Using Quantum ESPRESSO with PBE, maximum atomic spin moment and maximum gap near the Fermi level were computed for 10 point defects in crystals that contain yttrium, and these values make up the table below. All geometries come from an earlier relaxation with PBEsol.

| crystal | crystal structure | defect | max. spin moment of an atom (μB) | max. gap near the Fermi level (eV) |
|---|---|---|---|---|
| LuYO3 | P3m1 | Ba-doped, +1% biaxial strain in the (0001) plane, cell of 30 atoms | 0.118 | 4.4 |
| YAlN2 | P3m1 | 5.56% C | 0.420 | 0.2 |
| LuYTa2O8 | P2 | Ti-doped, cell of 24 atoms | 0.117 | 3.7 |
| LaYNb2O8 | C2 | La-on-Nb antisite (site 2 of 2), cell of 24 atoms | 0.446 | 2.7 |
| YAlO3 | R32 | H interstitial, cell of 41 atoms | 0.081 | 3.6 |
| YTaO4 | P2/c | 25% Hf | 0.127 | 3.4 |
| Y2Mn2O7 | Fd-3m | Y vacancy, cell of 43 atoms | 2.374 | 0.3 |
| Y2TaNbO8 | C2 | H interstitial, cell of 25 atoms | 0.315 | 3.2 |
| YAl2InN4 | P-42m | 25% C | 0.451 | 0.6 |
| Y2Si2O7 | P2_1/c | 25% Zr | 0.381 | 4.5 |

At the top of the range stands Y2Si2O7 with 25% Zr, with a maximum gap near the Fermi level of 4.5 eV. At the bottom stands YAlN2 with 5.56% C, with 0.2 eV. Next, set maximum gap near the Fermi level against maximum atomic spin moment. On the whole, the crystals with a larger maximum gap near the Fermi level are those with a smaller maximum atomic spin moment.

Y2Si2O7 with 25% Zr runs against this trend. Its maximum gap near the Fermi level is larger than that of the H interstitial in YAlO3 (4.5 eV against 3.6 eV), yet its maximum atomic spin moment is larger (0.381 μB against 0.081 μB). The 3 crystals that contain aluminium have a mean maximum gap near the Fermi level of 1.5 eV. The others average 3.2 eV.